Calculated minimum direct gap, density and volume per atom of crystals of three elements

Calculations with MS2 in VASP were carried out for 11 crystals of three elements, and the resulting minimum direct gap, density and volume per atom are collected below. Unlike the other values, the mean atomic mass was not calculated but taken from the formula.

```
crystal                    mean atomic mass (u)  minimum direct gap (eV)  density (g/cm³)  volume per atom (Å³)
ScIn3N4 (P3m1)                             55.7                     0.54            6.021                15.356
CuBiCl4 (R-3m)                             69.1                     0.97            4.811                23.832
GaAlAs2 (P-4m2)                            61.6                     1.56            4.508                22.706
ScGaN2 (Pmmn)                              35.7                     1.89            5.666                10.455
NaNbO3 (cubic perovskite)                  32.8                     2.48            4.296                12.670
CaTiO3 (Amm2)                              27.2                     2.88            3.903                11.569
Tl2SnCl6 (Fm-3m)                           82.2                     3.07            4.915                27.787
Mg2TiO4 (spinel)                           22.9                     4.78            3.616                10.529
Si2GeO6 (C2)                               25.0                     5.15            3.187                13.013
YAlO3 (R-3c)                               32.8                     5.51            5.413                10.054
Mg2SiO4 (spinel)                           20.1                     5.57            3.583                 9.316
```

The largest volume per atom in the table is found for Tl2SnCl6 (27.787 Å³), the smallest for Mg2SiO4 (9.316 Å³). Crystals with a higher mean atomic mass tend to have a larger volume per atom as well, though not without exceptions. One departure from this is found for ScGaN2 compared with Si2GeO6. The mean atomic mass is higher for ScGaN2 (35.7 u against 25.0 u), but the volume per atom is smaller (10.455 Å³ against 13.013 Å³). If the table is divided, the 6 crystals that contain oxygen give a mean volume per atom of 11.192 Å³, and the others give 20.027 Å³.